### Calculated ionisation energy, minimum direct gap and electron affinity for films that contain oxygen

Below are the ionisation energy, minimum direct gap and electron affinity of 9 films that contain oxygen. Each value was computed with PBEsol in CP2K. The structures used here come from an earlier relaxation with PBE.

```
crystal         crystal structure    film  ionisation energy (eV)  minimum direct gap (eV)  electron affinity (eV)
SnSiO4(010)                  Cmmm   9.8 Å                   7.000                     1.24                     5.8
LaCuSeO(100)               P4/nmm   8.1 Å                   3.672                     1.42                     2.3
MgSn2O3(010)               P2_1/m   8.0 Å                   4.621                     1.48                     3.2
Ce2ZrO6(10-10)              P-3m1  13.2 Å                   5.499                     1.92                     3.6
MgSiO3(11-20)                 R3c   9.8 Å                   6.746                     3.16                     3.6
Lu2O3(0001)                 P-3m1  17.3 Å                   6.508                     3.62                     2.9
HfO2(001)                    Pbca  15.3 Å                   7.261                     3.71                     3.5
NaTaO3(100)                  Cmcm   7.2 Å                   7.476                     4.01                     3.5
SiO2(100)                I4_1/amd   3.5 Å                   8.313                     5.34                     3.2
```

Sorted by minimum direct gap, the crystals fall roughly into the same order by ionisation energy. A larger minimum direct gap usually comes with a higher ionisation energy. Ce2ZrO6(10-10) and SnSiO4(010) run against this tendency. Although the minimum direct gap of Ce2ZrO6(10-10) is larger, 1.92 eV as against 1.24 eV, its ionisation energy (5.499 eV) is lower than that of SnSiO4(010) (7.000 eV). The minimum direct gap ranges from 1.24 eV for SnSiO4(010) to 5.34 eV for SiO2(100).